### Computed density, longitudinal speed of sound and transverse speed of sound for crystals of four elements

The density, longitudinal speed of sound and transverse speed of sound of 12 crystals of four elements are listed in the table below. All values were calculated at the Stillinger-Weber level with LAMMPS.

| crystal | structure | density (g/cm³) | longitudinal speed of sound (km/s) | transverse speed of sound (km/s) |
|---|---|---|---|---|
| Zn3Cd2TeS4 | R3m | 4.818 | 5.28 | 2.68 |
| ZnCd3Se3S | R3m | 5.433 | 4.37 | 2.48 |
| Zn12Te10SeS | P1 | 5.549 | 4.16 | 2.11 |
| Zn3Hg5Se4S4 | Cm | 6.970 | 3.84 | 1.92 |
| Cd6Te3Se2S | P3m1 | 5.715 | 3.77 | 2.09 |
| ZnCd3Te3S | Amm2 | 5.674 | 3.75 | 1.98 |
| Zn2CdHg3Se6 | P3m1 | 6.991 | 3.53 | 1.81 |
| Cd5HgTe3Se3 | Cm | 6.214 | 3.53 | 1.91 |
| Cd5HgTe5S | Cm | 6.144 | 3.45 | 1.85 |
| CdHgTeSe | P3m1 | 7.032 | 3.24 | 1.70 |
| ZnCdHg2Te4 | I-42m | 6.986 | 3.11 | 1.57 |
| CdHg3Te3Se | Pmm2 | 7.580 | 2.98 | 1.50 |

A tendency for the density to be lower in crystals whose transverse speed of sound is higher can be seen in the table. A deviation is observed for Zn3Hg5Se4S4 compared with Cd5HgTe5S. Its transverse speed of sound is higher (1.92 km/s against 1.85 km/s), but its density (6.970 g/cm³) is higher than that of Cd5HgTe5S (6.144 g/cm³). The highest density in the table is found for CdHg3Te3Se (7.580 g/cm³), and the lowest for Zn3Cd2TeS4 (4.818 g/cm³). For the 7 crystals that contain mercury, the density averages 6.845 g/cm³, against 5.438 g/cm³ for all other entries.